# Computed maximum shift of a host atom and density of states near the Fermi level for point defects in crystals that contain silicon

This entry gives the calculated maximum shift of a host atom and density of states near the Fermi level for 13 point defects in crystals that contain silicon, obtained with PBEsol in VASP.

| crystal | crystal structure | defect | max. shift of a host atom (Å) | DOS within 0.4 eV of the Fermi level (states/eV per atom) |
|---|---|---|---|---|
| NbWSi4 | Cmmm | Nb-on-W antisite, cell of 36 atoms | 0.0 | 0.272 |
| Si2Ge5Sn | P3m1 | Ge-on-Si antisite (site 1 of 2), cell of 32 atoms | 0.0 | 0.096 |
| CoNi3Si8 | Pmmm | Si vacancy (next to 2 Co, 2 Ni and 6 Si), cell of 23 atoms | 0.0 | 0.268 |
| HfTi3Si4 | Pm | Si vacancy (site 4 of 4), cell of 31 atoms | 0.1 | 0.517 |
| Ni3Si | Cu3Au type | Si-on-Ni antisite, cell of 32 atoms | 0.1 | 0.501 |
| WMoSi4 | C2/m | Si vacancy (next to 3 Mo, 5 Si and 2 W), cell of 35 atoms | 0.1 | 0.301 |
| Ti3MoSi8 | C222 | Ti vacancy (site 2 of 2), cell of 35 atoms | 0.2 | 0.367 |
| WMoSi3Ge | P4mm | Si vacancy (next to 1 Ge, 4 Mo, 4 Si and 1 W), cell of 23 atoms | 0.2 | 0.359 |
| Si2Sn | P3m1 | Si-on-Sn antisite (site 2 of 4), cell of 36 atoms | 0.2 | 0.098 |
| TiSi2 | Cmcm | B interstitial, cell of 31 atoms | 0.2 | 0.320 |
| Si2GeC | Cmm2 | C vacancy (site 2 of 2), cell of 31 atoms | 0.6 | 0.136 |
| Ta2Si3C5 | R3m | Li interstitial, cell of 41 atoms | 0.7 | 0.273 |
| Si4GeSn3 | P3m1 | Si vacancy (site 3 of 4), cell of 31 atoms | 2.0 | 0.163 |

Knowing the maximum shift of a host atom of a crystal here says little about its density of states near the Fermi level. No crystal here exceeds the Si vacancy in HfTi3Si4 in density of states near the Fermi level (0.517 states/eV per atom), and none falls below the Ge-on-Si antisite in Si2Ge5Sn (0.096 states/eV per atom).